Calculated mean nearest-neighbour distance and formation energy for crystals that contain cadmium

In this section we compare 10 crystals that contain cadmium. With PET-MAD-S 1.6 in UPET 0.3.1, we calculate their mean nearest-neighbour distance and formation energy, which the table lists. The mean atomic mass does not come from the calculations. It follows directly from the chemical formula.

| crystal | mean nearest-neighbour distance (Å) | mean atomic mass (u) | formation energy (eV/atom) |
|---|---|---|---|
| ZnCdF4 (Cmmm) | 2.0550 | 42.30 | −2.53 |
| CdHF (half-Heusler) | 2.2932 | 44.14 | −0.93 |
| CdZnS2 (R3m) | 2.3845 | 60.48 | −0.89 |
| Zn3Cd5Se4S4 (Cm) | 2.4894 | 75.14 | −0.81 |
| ZnIn4CdSe8 (C2) | 2.5491 | 90.63 | −0.74 |
| Cd4HgSe5 (I-4m2) | 2.6593 | 104.51 | −0.66 |
| Cd2TeSe (P-4m2) | 2.7202 | 107.85 | −0.66 |
| Cd2Hg4Te3S3 (P3m1) | 2.6648 | 125.51 | −0.36 |
| ZnCdSn6Te8 (I4/mmm) | 3.0533 | 119.43 | −0.28 |
| Cd4GeSn3As8 (C2) | 2.5759 | 92.36 | −0.18 |

The formation energy ranges from −2.53 eV/atom for ZnCdF4 up to −0.18 eV/atom for Cd4GeSn3As8. As a rule, the table shows a higher formation energy for crystals whose mean atomic mass is higher. Cd2TeSe does not follow this trend. Its mean atomic mass is higher than that of Cd4GeSn3As8 (107.85 u against 92.36 u), but its formation energy is lower (−0.66 eV/atom against −0.18 eV/atom).